Data set: elastic constant C11, elastic constant C12 and elastic constant C13 of crystals of space group I4/mmm

This data set contains 10 crystals of space group I4/mmm. For each, VASP 6.6.1 with LDA provides the calculated elastic constant C11, elastic constant C12 and elastic constant C13.

```
crystal	C11 (GPa)	C12 (GPa)	C13 (GPa)
Li2P2C	35.71	15	21
Ge	109.39	45	37
KLi2BN2	112.37	52	41
Ga	75.70	56	70
Si	143.33	62	48
Fe2Ni	449.30	62	172
Sc2SeO2	254.79	69	48
KAg2BN2	104.09	84	88
Bi2SeO2	174.01	85	53
C	980.49	194	75
```

The elastic constant C13 ranges from 21 GPa for Li2P2C to 172 GPa for Fe2Ni. As a rule, though not without exceptions, the elastic constant C13 is higher where the elastic constant C12 is higher. Bi2SeO2 and Fe2Ni run against this tendency: Bi2SeO2 has the higher elastic constant C12 (85 GPa against 62 GPa), yet its elastic constant C13 is lower (53 GPa against 172 GPa).